The values in the table are computed ones: the density of states near the Fermi level and net spin moment per atom of 6 films with (001) faces, from r2SCAN runs in VASP 6.6.1. The crystal structures were relaxed beforehand with PBEsol, a different method from the one used for these values.

```
crystal      crystal structure                     film  DOS within 0.2 eV of the Fermi level (states/eV per atom)  net moment per atom (μB)
HfTiZn(001)                  –  11 Å, Hf at the surface                                                      0.665                      0.12
MnFe2(001)              I4/mmm                   10.6 Å                                                      0.842                      2.82
FeCo(001)                 P2/c                    3.4 Å                                                      0.717                      2.45
CoCu2(001)              I4/mmm                   22.0 Å                                                      0.659                      0.57
NiPd3(001)                C2/c                    4.4 Å                                                      0.782                      0.49
NiCu(001)                 C2/m                    3.8 Å                                                      0.980                      0.30
```

MnFe2(001) has the largest net spin moment per atom in the table, at 2.82 μB, and HfTiZn(001) has the smallest net spin moment per atom, at 0.12 μB. We looked for a trend between the density of states near the Fermi level and the net spin moment per atom here and found none worth stating.